Outward shift of the neighbours and maximum shift of a host atom of gallium vacancies in crystals that contain phosphorus

For 17 gallium vacancies in crystals that contain phosphorus I give here the outward shift of the neighbours and maximum shift of a host atom. The values come from my own calculations with PBEsol, run in VASP.

```
crystal      crystal structure                                                                   defect  mean outward shift of neighbours (Å)  max. shift of a host atom (Å)
Al3Ga2As2P3                 Cm                      Ga vacancy (next to 2 As and 2 P), cell of 29 atoms                                  -0.2                          0.234
GaIn3Sb3P                 Amm2                                             Ga vacancy, cell of 31 atoms                                  -0.4                          0.505
Ga5InAs4P2                  Pm                               Ga vacancy (site 3 of 5), cell of 23 atoms                                  -0.2                          0.296
GaInAsP                     Pm                               Ga vacancy (site 2 of 3), cell of 23 atoms                                  -0.3                          0.366
Ga5SbAsP3                  R3m                               Ga vacancy (site 5 of 5), cell of 29 atoms                                  -0.5                          2.034
Ga8Sb2As3P3                 Pm                               Ga vacancy (site 6 of 8), cell of 31 atoms                                  -0.3                          0.648
AlGa2AsP2                 Imm2                               Ga vacancy (next to 4 P), cell of 29 atoms                                  -0.2                          0.174
GaInSbP                    R3m  Ga vacancy, −0.75% biaxial strain in the (0001) plane, cell of 27 atoms                                  -0.4                          0.452
GaIn3As3P                  R3m                                             Ga vacancy, cell of 31 atoms                                  -0.2                          0.794
AlGa3P2N2                 P3m1                               Ga vacancy (site 1 of 3), cell of 31 atoms                                   0.1                          0.436
Al2GaInP4                 P3m1                                             Ga vacancy, cell of 31 atoms                                  -0.1                          0.100
Ga6Sb3AsP2                P3m1                               Ga vacancy (site 6 of 6), cell of 35 atoms                                  -0.5                          2.019
Ga4As3P                     Cm                               Ga vacancy (site 2 of 4), cell of 31 atoms                                  -0.2                          0.238
Ga5InAs5P                 P3m1                               Ga vacancy (site 5 of 5), cell of 35 atoms                                  -0.6                          2.060
AlGa3P4                   Pmm2                               Ga vacancy (site 2 of 2), cell of 31 atoms                                  -0.1                          0.154
Ga2In3AsP4                 R3m                               Ga vacancy (next to 4 P), cell of 29 atoms                                  -0.2                          0.591
Ga5InP6                   Pmm2                               Ga vacancy (site 2 of 3), cell of 23 atoms                                  -0.2                          0.238
```

Of the crystals listed, the Ga vacancy in Ga5InAs5P has the largest maximum shift of a host atom, 2.060 Å, and the Ga vacancy in Al2GaInP4 the smallest, 0.100 Å. I see a general tendency for the maximum shift of a host atom to be smaller in crystals whose outward shift of the neighbours is larger. Compare the Ga vacancy in AlGa3P2N2 and the Ga vacancy in AlGa2AsP2. Although the outward shift of the neighbours of the Ga vacancy in AlGa3P2N2 (0.1 Å) is larger than that of the Ga vacancy in AlGa2AsP2 (-0.2 Å), the maximum shift of a host atom of the Ga vacancy in AlGa3P2N2 (0.436 Å) is larger than that of the Ga vacancy in AlGa2AsP2 (0.174 Å).